### Computed band gap, effective hole mass and effective electron mass for crystals of three elements

The table we put together listed the band gap, effective hole mass and effective electron mass of 7 crystals of three elements, all calculated with HLE16 in VASP 6.6.1. The structures we used had already been relaxed with r2SCAN, a different method from the one used here.

| crystal | structure | band gap (eV) | hole mass (mₑ) | electron mass (mₑ) |
|---|---|---|---|---|
| Mg3ZnSe4 | P-43m | 3.5 | 0.688 | 0.27 |
| In5As3P2 | R3m | 0.4 | 0.096 | 0.04 |
| Al3Ga5C6 | Pm | 1.0 | 0.509 | 0.26 |
| Mg6SeS5 | P-62m | 4.0 | 0.716 | 0.26 |
| Al3GaC3 | Pm | 1.5 | 0.677 | 0.30 |
| Mg6Se5S | P-62m | 3.1 | 0.597 | 0.20 |
| Al5As3P2 | R3m | 2.6 | 0.358 | 0.43 |

Of all the crystals, Al5As3P2 had the largest effective electron mass, 0.43 mₑ, and In5As3P2 had the smallest effective electron mass, 0.04 mₑ. We looked for a link between effective electron mass and band gap and, for these crystals, did not find a clear one. We grouped together the 3 crystals that contain aluminium. Their effective electron mass averaged 0.33 mₑ, while the other crystals averaged 0.19 mₑ.